**Formation energy and volume per atom: values for crystals of space group I-4m2**

Listed here are 16 crystals of space group I-4m2 with their formation energy and volume per atom. The values were calculated with PBEsol, using VASP.

<table>
<tr><th>crystal</th><th>formation energy (eV/atom)</th><th>volume per atom (Å³)</th></tr>
<tr><td>CsKAgBiI4Br2</td><td>-1.06</td><td>39.62</td></tr>
<tr><td>Y2TeSe2</td><td>-1.48</td><td>32.96</td></tr>
<tr><td>Al8Sb4AsP3</td><td>-0.26</td><td>24.91</td></tr>
<tr><td>Si3Ge5Sn2</td><td>0.07</td><td>23.90</td></tr>
<tr><td>KNaHCl</td><td>-0.99</td><td>23.36</td></tr>
<tr><td>Si4Ge5Pb</td><td>0.12</td><td>22.95</td></tr>
<tr><td>LiCuAgS2</td><td>-0.27</td><td>15.58</td></tr>
<tr><td>ZrNiRuSi2</td><td>-0.84</td><td>14.29</td></tr>
<tr><td>ZrHfO4</td><td>-3.58</td><td>13.99</td></tr>
<tr><td>AlCuPt2</td><td>-0.55</td><td>13.86</td></tr>
<tr><td>LiLaV2O7</td><td>-2.70</td><td>11.66</td></tr>
<tr><td>Al2In2BN5</td><td>-0.56</td><td>11.22</td></tr>
<tr><td>MgCu4O5</td><td>-0.90</td><td>11.21</td></tr>
<tr><td>AlGa4N5</td><td>-0.79</td><td>11.18</td></tr>
<tr><td>LuNbSi2O8</td><td>-3.06</td><td>10.73</td></tr>
<tr><td>ScAl2InN4</td><td>-1.03</td><td>10.24</td></tr>
</table>

The formation energy and the volume per atom show no clear relation in this table.